Computed minimum direct gap, mean nearest-neighbour distance and density for crystals that contain silicon

The minimum direct gap, mean nearest-neighbour distance and density of 14 crystals that contain silicon are given below. Each value is a calculated result. The calculations used rSCAN in VASP.

```
crystal,minimum direct gap (eV),mean nearest-neighbour distance (Å),density (g/cm³)
SiPbO4 (I-4),2.64,1.7045,4.65
SiGe (wurtzite),0.76,2.4006,3.91
SiGe (P-3m1),0.40,2.3990,3.90
SiGe (R-3m),1.20,2.3752,3.90
HfSi2O6 (C222),5.75,1.6471,3.64
Ti3Si5C8 (P-4),1.31,1.9165,3.48
SiC3 (P-4m2),2.18,1.6902,3.34
Si3N4 (P6_3/m),5.21,1.7289,3.22
Si3Ge (P3m1),0.99,2.3694,3.14
Si2SnO6 (C222),4.02,1.6426,3.11
Si7Ge (Pmm2),0.88,2.3571,2.74
SiCO4 (P2_1),7.37,1.4103,2.74
SiO2 (C2),6.51,1.6103,1.96
TiSiO4 (Cmc2_1),4.55,1.6463,1.90
```

The minimum direct gap ranges from 0.40 eV to 7.37 eV. The low end is SiGe (P-3m1). The high end is SiCO4. Crystals with a larger minimum direct gap mostly have a smaller mean nearest-neighbour distance. This is a tendency, not a strict rule. An exception: SiGe (R-3m) has a minimum direct gap of 1.20 eV, above the 0.88 eV of Si7Ge. Its mean nearest-neighbour distance, 2.3752 Å, is larger than the 2.3571 Å of Si7Ge. HfSi2O6 and Si2SnO6 are also an exception. HfSi2O6 has the larger minimum direct gap, with 5.75 eV against 4.02 eV. Yet its mean nearest-neighbour distance is larger, with 1.6471 Å against 1.6426 Å. Split the table by whether the crystals contain germanium. The 5 that do have a mean minimum direct gap of 0.85 eV. The rest have 4.39 eV.